## Calculated change in volume per atom and density of states near the Fermi level of point defects in crystals that contain tungsten

The table lists the change in volume per atom and density of states near the Fermi level of 7 point defects in crystals that contain tungsten. All values were calculated with r2SCAN+rVV10 in the unnamed plane-wave code.

| crystal | crystal structure | defect | change in volume (%) | DOS within 0.4 eV of the Fermi level (states/eV per atom) |
|---|---|---|---|---|
| Cr2WP3 | P-6m2 | Pb-doped, cell of 24 atoms | 7.33 | 0.5 |
| TaWMo2N4 | P-6m2 | Sn-doped, cell of 32 atoms | 2.31 | 0.3 |
| NbW3Se8 | P-6m2 | I-doped, cell of 36 atoms | 0.81 | 0.3 |
| WC | WC type | F-doped, cell of 36 atoms | 0.78 | 0.2 |
| WB2 | P6_3/mmc | Mn-doped, cell of 48 atoms | -0.91 | 0.3 |
| ReW6 | C2/m | 8.33% V | -1.18 | 0.6 |
| Hf3WSe8 | Pmm2 | P-doped, cell of 24 atoms | -1.53 | 0.4 |

The data give no clear trend between the change in volume per atom and the density of states near the Fermi level. At the top of the range in density of states near the Fermi level stands ReW6 with 8.33% V, with 0.6 states/eV per atom. At the bottom stands F-doped WC, with 0.2 states/eV per atom.